Volume per atom and Young's modulus in crystals of space group R-3m, computed values

Each row is one of 18 crystals of space group R-3m. The columns give the volume per atom and Young's modulus. These are calculated values (PBEsol, VASP).

| crystal | volume per atom (Å³) | Young's modulus (GPa) |
|---|---|---|
| Cu3AuO2 | 13.727 | 15 |
| HgCN2 | 13.934 | 34 |
| RhPb | 19.119 | 95 |
| AlCd | 18.981 | 51 |
| SrHfN2 | 13.965 | 299 |
| ZrAg | 19.220 | 63 |
| Hf2VB6 | 9.129 | 551 |
| Y2MgB6 | 11.138 | 320 |
| MgZrN2 | 11.311 | 320 |
| LiAgF2 | 11.720 | 42 |
| HfTi2B6 | 8.885 | 587 |
| RbScS2 | 23.544 | 80 |
| LuTlTe2 | 32.020 | 57 |
| MgBeSe2 | 17.256 | 104 |
| MgZn3Ge2O8 | 10.303 | 200 |
| NiRu | 12.026 | 368 |
| TaV2B6 | 8.218 | 555 |
| NaP3 | 30.430 | 5 |

The Young's modulus is highest for HfTi2B6 (587 GPa) and lowest for NaP3 (5 GPa). As a rule, a larger volume per atom comes with a lower Young's modulus. There may be exceptions. Take RbScS2 and Cu3AuO2. The volume per atom of RbScS2 is larger (23.544 Å³ vs. 13.727 Å³), but its Young's modulus is higher (80 GPa vs. 15 GPa). This goes against the trend.